Using the unnamed code with r2SCAN, I calculated the electron affinity, mean nearest-neighbour distance and band gap of 11 films with (11-20) faces that contain tellurium, as listed below.

| crystal | crystal structure | film | electron affinity (eV) | mean nearest-neighbour distance (Å) | band gap (eV) |
|---|---|---|---|---|---|
| Ge2Pb3Te5(11-20) | – | 11 Å, Ge at the surface | 4.61 | 3.04 | 0.15 |
| Hg3TeS2(11-20) | P3m1 | 6.6 Å | 4.47 | 2.56 | 1.05 |
| Li5Ga5Te8S2(11-20) | – | 11 Å, S at the surface | 4.24 | 2.46 | 1.15 |
| Cd2Hg2Te3Se(11-20) | R3m | 9.3 Å | 4.17 | 2.71 | 1.25 |
| GaHgSbTe(11-20) | R3m | 11.1 Å | 4.08 | 2.67 | 0.89 |
| MgTe(11-20) | NiAs type | 10.5 Å | 3.95 | 2.86 | 1.66 |
| CdTe(11-20) | wurtzite | 11.5 Å | 3.70 | 2.80 | 1.93 |
| HgZnTe2(11-20) | R3m | 4.4 Å | 3.53 | 2.63 | 1.92 |
| ZnBe3Te2S2(11-20) | R3m | 9.6 Å | 3.43 | 2.22 | 2.18 |
| ZnHgTeSe(11-20) | P3m1 | 4.3 Å | 3.38 | 2.49 | 2.41 |
| Mg2TeSe(11-20) | – | 8 Å, Te at the surface | 3.03 | 2.60 | 3.31 |

Of all the crystals in the table, Ge2Pb3Te5(11-20) came out with the largest electron affinity, 4.61 eV, while Mg2TeSe(11-20) came out with the smallest electron affinity, 3.03 eV. There was a general tendency for a larger band gap to go with a smaller electron affinity. This did not hold for Li5Ga5Te8S2(11-20) compared with GaHgSbTe(11-20). With a larger band gap of 1.15 eV against 0.89 eV, Li5Ga5Te8S2(11-20) still had a larger electron affinity, 4.24 eV against 4.08 eV. Averaged over the 3 crystals that contain zinc, the electron affinity was 3.45 eV. For the others the mean was 4.03 eV.